### Calculated mean nearest-neighbour distance, work function and surface energy of films with (10-10) faces

The table lists the mean nearest-neighbour distance, work function and surface energy of 12 films with (10-10) faces, calculated with PBEsol in GPAW.

```
crystal          crystal structure    film  mean nearest-neighbour distance (Å)  work function (eV)  surface energy (J/m²)
Y(10-10)                       hcp   9.3 Å                                3.414               3.375                   1.08
Li5Mg(10-10)                 P-62m   4.6 Å                                2.980               2.961                   0.52
AlGa(10-10)                   R-3m   6.7 Å                                2.799               4.172                   0.76
CaAs(10-10)                  P-62m  18.0 Å                                2.777               3.109                   0.93
AuPt(10-10)                   R-3m   4.9 Å                                2.659               5.757                   1.54
Al2Cu(10-10)             CdI2 type   9.8 Å                                2.484               4.197                   1.23
LiTiS2(10-10)                P-3m1  11.7 Å                                2.398               4.598                   0.68
Ti3Be2Ga(10-10)              P-3m1   3.7 Å                                2.397               3.684                   2.42
Al3CoNi2(10-10)              P-3m1   7.0 Å                                2.378               4.494                   2.20
MoC(10-10)               NiAs type   5.0 Å                                2.091               4.625                   2.65
TaSiC2(10-10)               P6_3mc   8.3 Å                                1.923               4.971                   1.84
InCuO2(10-10)                 R-3m   4.8 Å                                1.881               5.430                   1.46
```

A higher surface energy mostly goes with a smaller mean nearest-neighbour distance, though not in every case. The trend does not hold for Ti3Be2Ga(10-10) and InCuO2(10-10), among others: Ti3Be2Ga(10-10) has the higher surface energy of the two (2.42 J/m² against 1.46 J/m²) but a larger mean nearest-neighbour distance (2.397 Å against 1.881 Å). Li5Mg(10-10) sits at the bottom of the surface energy range with 0.52 J/m², and MoC(10-10) at the top with 2.65 J/m².